Calculated volume per atom, formation energy and maximum atomic spin moment of crystals of space group Cmcm that contain phosphorus

Here are the volume per atom, formation energy and maximum atomic spin moment of 16 crystals of space group Cmcm that contain phosphorus, as obtained from PBE calculations with VASP. The calculations do not produce the mean atomic mass. It is taken from the formula.

<table>
<tr><th>crystal</th><th>volume per atom (Å³)</th><th>formation energy (eV/atom)</th><th>max. spin moment of an atom (μB)</th><th>mean atomic mass (u)</th></tr>
<tr><td>Ni3BP</td><td>10.36</td><td>−0.187</td><td>0.0</td><td>44</td></tr>
<tr><td>Sr4NiPd4P5</td><td>20.15</td><td>−0.930</td><td>0.0</td><td>71</td></tr>
<tr><td>Rb2NiP2</td><td>27.50</td><td>−0.456</td><td>0.0</td><td>58</td></tr>
<tr><td>Zr3Fe2SiP2</td><td>15.14</td><td>−1.007</td><td>0.0</td><td>59</td></tr>
<tr><td>Co8GeP5</td><td>11.48</td><td>−0.425</td><td>0.0</td><td>50</td></tr>
<tr><td>Sr4CoPd4P5</td><td>20.17</td><td>−0.889</td><td>0.5</td><td>71</td></tr>
<tr><td>Cs2CoP2</td><td>30.98</td><td>−0.357</td><td>1.0</td><td>77</td></tr>
<tr><td>VFe2BP</td><td>10.57</td><td>−0.305</td><td>1.2</td><td>41</td></tr>
<tr><td>Fe3BP</td><td>10.05</td><td>−0.273</td><td>1.5</td><td>42</td></tr>
<tr><td>Zr9Mn4P</td><td>18.74</td><td>−0.253</td><td>1.8</td><td>77</td></tr>
<tr><td>Ba4Li3Co2P6</td><td>23.80</td><td>−0.694</td><td>1.8</td><td>58</td></tr>
<tr><td>LaMn5P3</td><td>14.11</td><td>−0.701</td><td>1.8</td><td>56</td></tr>
<tr><td>SrFe5P3</td><td>13.70</td><td>−0.567</td><td>2.4</td><td>51</td></tr>
<tr><td>Ca4Mn4P3</td><td>19.07</td><td>−0.446</td><td>2.4</td><td>43</td></tr>
<tr><td>Sr4Li2Mn3P6</td><td>21.21</td><td>−0.771</td><td>3.9</td><td>48</td></tr>
<tr><td>FePO4</td><td>11.30</td><td>−1.783</td><td>4.0</td><td>25</td></tr>
</table>

There is a tendency for the mean atomic mass to be higher where the volume per atom is larger. The trend breaks for Rb2NiP2 and Zr9Mn4P. Although Rb2NiP2 has the larger volume per atom of the two (27.50 Å³ and 18.74 Å³), its mean atomic mass is lower, at 58 u against 77 u. Compare Co8GeP5 and FePO4: almost equal in volume per atom (11.48 Å³ vs. 11.30 Å³), yet the mean atomic mass differs clearly (50 u vs. 25 u). Fe3BP sits at the low end with a volume per atom of 10.05 Å³, and Cs2CoP2 at the high end with 30.98 Å³. For the 3 crystals that contain boron, the mean volume per atom comes to 10.33 Å³, compared with 19.03 Å³ for all other entries. PBE volumes are usually slightly above the measured values, and the densities slightly below.